### Computed electron affinity and ionisation energy: films with (001) faces

HSE06@PBE calculations in GPAW give the electron affinity and ionisation energy shown below for 14 films with (001) faces. Relaxation of the structures was done earlier with PBEsol.

```
crystal        crystal structure             film  electron affinity (eV)  ionisation energy (eV)
SiGeO4(001)                   C2           19.0 Å                     5.0                   9.703
Li2PtF6(001)            P4_2/mnm            9.2 Å                     3.8                   8.533
HfO2(001)                 P2_1/c           10.3 Å                     2.8                   8.323
SnO2(001)               P4_2/mnm            8.0 Å                     5.6                   7.849
NaBr(001)              rock salt           11.8 Å                     1.8                   7.223
CsCl(001)              rock salt           13.8 Å                     0.9                   6.793
ZrO2(001)               P4_2/mnm            8.1 Å                     1.4                   6.388
BiSeCl(001)                 Pnma           15.0 Å                     4.0                   6.367
CdBiS2Cl(001)               Pnma            6.3 Å                     4.0                   6.112
Si(001)                  diamond  5.4 Å, H-capped                     3.1                   5.794
SiGe4(001)                  C2/m  8.5 Å, H-capped                     3.2                   5.206
BaSe(001)              rock salt            9.8 Å                     2.1                   4.824
PbS(001)               rock salt            8.8 Å                     3.3                   4.686
PbSe(001)              rock salt           18.3 Å                     3.6                   4.630
```

SiGeO4(001) shows the highest ionisation energy here (9.703 eV), while PbSe(001) shows the lowest (4.630 eV). Sorting by the ionisation energy gives no clear trend in the electron affinity.